Here are the calculated minimum direct gap, electron affinity and ionisation energy of 10 films with (110) faces. Method: PBE+rVV10L, run in VASP 6.6.1. Before the calculations, the structures were relaxed with PBE.

| crystal | crystal structure | film | minimum direct gap (eV) | electron affinity (eV) | ionisation energy (eV) |
|---|---|---|---|---|---|
| NaAgCl2(110) | – | 8 Å, Ag at the surface | 2.430 | 4.4 | 6.62 |
| KNaCl2(110) | – | 8 Å, K at the surface | 4.268 | 1.3 | 5.60 |
| K2IBr(110) | P4/mmm | 14.8 Å | 3.193 | 2.1 | 5.26 |
| TiSnS4(110) | Imma | 5.1 Å | 0.878 | 5.2 | 6.07 |
| BaSrO2(110) | P4/mmm | 5.4 Å | 1.526 | 1.4 | 2.90 |
| NaLaO2(110) | I4_1/amd | 10.2 Å | 1.843 | 1.8 | 3.59 |
| CsI(110) | CsCl type | 6.6 Å | 3.335 | 1.7 | 5.03 |
| NaCl(110) | rock salt | 18.1 Å | 4.231 | 2.0 | 6.27 |
| GaSb(110) | zinc blende | 4.4 Å | 1.247 | 3.9 | 4.83 |
| BAs(110) | zinc blende | 20.4 Å | 1.487 | 4.8 | 5.10 |

Crystals with a larger minimum direct gap mostly have a smaller electron affinity. K2IBr(110) and BaSrO2(110) break the trend. With 3.193 eV, the minimum direct gap of K2IBr(110) is larger than the 1.526 eV of BaSrO2(110). The electron affinity of K2IBr(110) is larger, though: 2.1 eV against 1.4 eV.